# Crystals that contain copper compared by bulk modulus and elastic constant C13

We calculate the bulk modulus and elastic constant C13 of 11 crystals that contain copper with SevenNet-0 in SevenNet and collect the values in the table below.

| crystal | structure | bulk modulus (GPa) | C13 (GPa) |
|---|---|---|---|
| CoNiCuRu | I-4m2 | 202.0 | 186.8 |
| Nb2Al5Cu2Rh5 | P4mm | 169.9 | 152.2 |
| NiCuRh | P3m1 | 195.6 | 125.3 |
| Mg2Cu3O5 | I-4m2 | 105.2 | 104.7 |
| MnAl4Cu | I422 | 83.8 | 66.1 |
| Nd2CuS4 | I4/mmm | 94.8 | 60.9 |
| Al3CuAs2Se2 | P-4m2 | 66.7 | 53.2 |
| TiZnCu2Se4 | I-42m | 56.0 | 49.3 |
| ZnCuSe2 | R3m | 60.3 | 46.2 |
| CuAgHgSnTe4 | I-4 | 40.4 | 36.3 |
| Rb3CuO2 | R-3c | 23.3 | 18.4 |

A higher bulk modulus tends to go with a higher elastic constant C13. Compare NiCuRh with Nb2Al5Cu2Rh5: NiCuRh has the higher bulk modulus (195.6 GPa versus 169.9 GPa) but the lower elastic constant C13 (125.3 GPa versus 152.2 GPa). Rb3CuO2 shows the lowest elastic constant C13, 18.4 GPa, and CoNiCuRu the highest, 186.8 GPa.